Calculated ionisation energy and minimum direct gap of 16 films that contain nitrogen. Method PBE0@PBE, program GPAW 26.7.0. Geometries come from a relaxation with PBE.

| crystal | crystal structure | film | ionisation energy (eV) | minimum direct gap (eV) |
|---|---|---|---|---|
| CsLaNF(11-20) | R3m | 7.7 Å | 2.97 | 2.202 |
| Li2HfN2(10-11) | P-3m1 | 10.0 Å | 4.59 | 3.044 |
| Ta3N5(001) | Cmcm | 5.2 Å | 6.22 | 2.591 |
| AlGaB2N4(11-20) | P3m1 | 4.3 Å | 6.25 | 3.538 |
| Al2InN3(11-20) | P3m1 | 9.8 Å | 6.39 | 2.855 |
| AlGaIn2N4(11-20) | P3m1 | 5.1 Å | 6.39 | 2.298 |
| InAlN2(11-20) | P3m1 | 10.0 Å | 6.42 | 2.625 |
| AlGaInN3(11-20) | P3m1 | 9.9 Å | 6.50 | 2.607 |
| AlB2N3(100) | I-4m2 | 4.1 Å | 6.59 | 2.150 |
| GaAlN2(11-20) | P3m1 | 4.8 Å | 6.69 | 3.466 |
| ZnSiN2(11-20) | P3m1 | 6.1 Å | 6.78 | 3.405 |
| AlN(110) | zinc blende | 14.0 Å | 6.97 | 4.751 |
| Si3N4(0001) | P6_3/m | 7.3 Å | 7.06 | 4.015 |
| Si2N2O(010) | Cmc2_1 | 5.5 Å | 7.67 | 4.902 |
| Si2CN4(100) | Aea2 | 11.1 Å | 7.83 | 5.897 |
| LaNO4(110) | I4_1/amd | 5.0 Å | 7.86 | 5.652 |

Minimum direct gap is largest for Si2CN4(100) (5.897 eV) and smallest for AlB2N3(100) (2.150 eV). Mostly, a crystal with a larger minimum direct gap also has a higher ionisation energy. Li2HfN2(10-11) and AlB2N3(100) go against this. Li2HfN2(10-11) has the larger minimum direct gap (3.044 eV against 2.150 eV) but a lower ionisation energy (4.59 eV against 6.59 eV). Averaged over the 4 crystals that contain silicon, minimum direct gap is 4.555 eV. The remaining crystals average 3.148 eV.